Here are electron affinity and band gap for 12 films with (11-20) faces. None of these are measured. They were calculated with SCAN in GPAW. The structures used here come from an earlier relaxation with PBE.

| crystal | crystal structure | film | electron affinity (eV) | band gap (eV) |
|---|---|---|---|---|
| CaCuP(11-20) | P6_3/mmc | 6.1 Å | 3.58 | 0.69 |
| GeSn2C(11-20) | P3m1 | 7.9 Å | 4.19 | 0.42 |
| AlGa2As3(11-20) | P3m1 | 6.1 Å | 4.84 | 0.53 |
| SiGe3(11-20) | P3m1 | 6.0 Å, H-capped | 3.10 | 2.14 |
| Si3Sn(11-20) | P3m1 | 4.1 Å, H-capped | 2.77 | 2.94 |
| TaGaC2(11-20) | R3m | 8.6 Å | 3.66 | 0.76 |
| Ga2AsP(11-20) | R3m | 8.0 Å | 4.00 | 1.41 |
| CuInS2(11-20) | P3m1 | 5.9 Å | 4.58 | 0.58 |
| Hg2TeSe(11-20) | P3m1 | 4.6 Å | 3.93 | 1.59 |
| AlGa2AsP2(11-20) | P3m1 | 4.0 Å | 3.68 | 2.19 |
| GaAlP2(11-20) | P3m1 | 7.8 Å | 3.90 | 2.08 |
| AlGa2As2P(11-20) | P3m1 | 10.0 Å | 4.30 | 1.13 |

Band gap and electron affinity tend to move in opposite directions. Where the band gap is larger, the electron affinity is usually smaller. Hg2TeSe(11-20) and CaCuP(11-20) are one exception. The band gap of Hg2TeSe(11-20) is larger (1.59 eV against 0.69 eV). But its electron affinity is larger (3.93 eV against 3.58 eV). The electron affinity ranges from 2.77 eV for Si3Sn(11-20) to 4.84 eV for AlGa2As3(11-20).